### Table: volume per atom and band gap of crystals that contain oxygen

We look at 13 crystals that contain oxygen. Their volume per atom and band gap were calculated with optB88-vdW. The code was CP2K.

```
crystal             volume per atom (Å³)  band gap (eV)
HfSi3O8 (C2/m)                       9.0           3.53
AlGaO3 (R3c)                         9.4           3.56
HfSiO4 (Cmmm)                       10.2           1.95
ZrO2 (P4_2/nmc)                     11.4           3.98
HfO2 (Pbcn)                         12.1           4.79
HfSnO4 (Cmmm)                       12.6           2.13
WMoO6 (P4/mmm)                      13.8           0.00
MgSnO3 (R3m)                        13.9           0.00
In2O3 (R3m)                         14.0           0.37
ZrTaPb2O6 (P4/mmm)                  14.2           0.00
SO2 (Aea2)                          17.2           2.55
ZnCuSn2O4 (P4mm)                    17.2           0.00
BiSbTe2O2 (Cmmm)                    25.5           0.00
```

- Consider the 4 crystals that contain hafnium. On average their band gap is 3.10 eV. The remaining crystals average 1.16 eV.
- Volume per atom and band gap tend to move in opposite directions. Where the volume per atom is larger, the band gap is usually smaller.
- SO2 and WMoO6 are one exception. The volume per atom of SO2 is larger (17.2 Å³ against 13.8 Å³). But its band gap is larger (2.55 eV against 0.00 eV).
- The same happens with HfO2 and HfSi3O8. Here HfO2 has a larger volume per atom of 12.1 Å³, while HfSi3O8 has 9.0 Å³. Still, the band gap of HfO2 is larger: 4.79 eV, compared with 3.53 eV for HfSi3O8.

These results say nothing about whether each crystal can be made. Some of them exist only on paper.